### Calculated values of effective electron mass and mean nearest-neighbour distance across sheets that contain germanium

Using LDA as implemented in CP2K 2026.2, we computed the effective electron mass and mean nearest-neighbour distance of 7 sheets that contain germanium. The table below summarizes these values.

| crystal | form | electron mass (mₑ) | mean nearest-neighbour distance (Å) |
|---|---|---|---|
| Ge3Sb2O9 | 2 layers | 1.97 | 1.760 |
| Ge2PBr | single layer | 0.18 | 2.457 |
| GeS | single layer | 0.19 | 2.367 |
| GeSnSb4Te8 | single layer | 0.10 | 2.976 |
| GeBi2Te4 | single layer | 0.09 | 2.994 |
| TiGeO3 | single layer | 2.40 | 1.907 |
| GeTe | single layer | 0.10 | 2.690 |

The values of the effective electron mass span from 0.09 mₑ, found for GeBi2Te4, to 2.40 mₑ, found for TiGeO3. There is a broad tendency for the effective electron mass to be smaller in crystals whose mean nearest-neighbour distance is larger.

The trend does not hold for TiGeO3 and Ge3Sb2O9. Although the mean nearest-neighbour distance of TiGeO3, 1.907 Å, is larger than that of Ge3Sb2O9, 1.760 Å, its effective electron mass is larger, at 2.40 mₑ against 1.97 mₑ. The mean effective electron mass is 0.10 mₑ among the 3 crystals that contain tellurium and 1.19 mₑ among the rest.